Table of maximum shift of a host atom and outward shift of the neighbours for point defects in crystals that contain aluminium

Below are 10 point defects in crystals that contain aluminium. For each, the maximum shift of a host atom and outward shift of the neighbours are given. The values come from EAM calculations in LAMMPS.

| crystal | crystal structure | defect | max. shift of a host atom (Å) | mean outward shift of neighbours (Å) |
|---|---|---|---|---|
| AlCuAg | P3m1 | Ag-on-Al antisite, cell of 27 atoms | 0.01 | 0.01 |
| Al5Ag3 | Amm2 | Al-on-Ag antisite (next to 4 Ag and 8 Al), cell of 32 atoms | 0.01 | -0.01 |
| TiAl2 | I4_1/amd | Al vacancy (next to 8 Al and 4 Ti), cell of 23 atoms | 0.05 | -0.02 |
| TiAlCu | P3m1 | Cu-on-Ti antisite, cell of 27 atoms | 0.06 | -0.03 |
| AlNi | CsCl type | Ni-on-Al antisite, cell of 32 atoms | 0.06 | 0.02 |
| Al | fcc | Al vacancy, cell of 35 atoms | 0.06 | -0.05 |
| AlAg | Pm | Ag vacancy (site 4 of 4), cell of 31 atoms | 0.07 | -0.06 |
| Al7Co | P-6m2 | Al vacancy (site 1 of 4), cell of 31 atoms | 0.13 | -0.13 |
| Al5Cu | Cmmm | Al vacancy (site 3 of 3), cell of 35 atoms | 0.17 | -0.06 |
| MgAl2 | Cmmm | Al vacancy (site 3 of 3), cell of 35 atoms | 0.20 | -0.05 |

In most cases a larger outward shift of the neighbours goes with a smaller maximum shift of a host atom. This is a tendency, not a law. Compare the Ni-on-Al antisite in AlNi and the Al-on-Ag antisite in Al5Ag3. The outward shift of the neighbours of the Ni-on-Al antisite in AlNi is larger: 0.02 Å against -0.01 Å. But its maximum shift of a host atom is larger: 0.06 Å against 0.01 Å. The Al vacancy in MgAl2 and the Ag vacancy in AlAg form a further exception. With -0.05 Å, the Al vacancy in MgAl2 has a larger outward shift of the neighbours than the Ag vacancy in AlAg with -0.06 Å. But the maximum shift of a host atom of the Al vacancy in MgAl2 is larger: 0.20 Å for the Al vacancy in MgAl2, 0.07 Å for the Ag vacancy in AlAg.